## Table of bulk modulus and shear modulus for crystals of space group I-4m2

For 7 crystals of space group I-4m2 I computed bulk modulus and shear modulus at the PET-OMAD-S level in UPET. The table gives the values.

```
crystal     bulk modulus (GPa)  shear modulus (GPa)
Ga2CuPS2                    81                   37
ZrTa3Si4C8                 193                   64
Mg4CdS5                     57                   17
In5Sb2As3                   47                   21
Al2GaP2N                   108                   58
Al2GaSb3                    48                   28
AlGa2In2N5                 161                   75
```

- Crystals with a higher bulk modulus mostly have a higher shear modulus as well.
- ZrTa3Si4C8 and AlGa2In2N5 are an exception. ZrTa3Si4C8 has the higher bulk modulus (193 GPa against 161 GPa). Yet its shear modulus is lower, at 64 GPa against 75 GPa.
- The largest value of shear modulus in this set, 75 GPa, is that of AlGa2In2N5. The smallest, 17 GPa, is that of Mg4CdS5.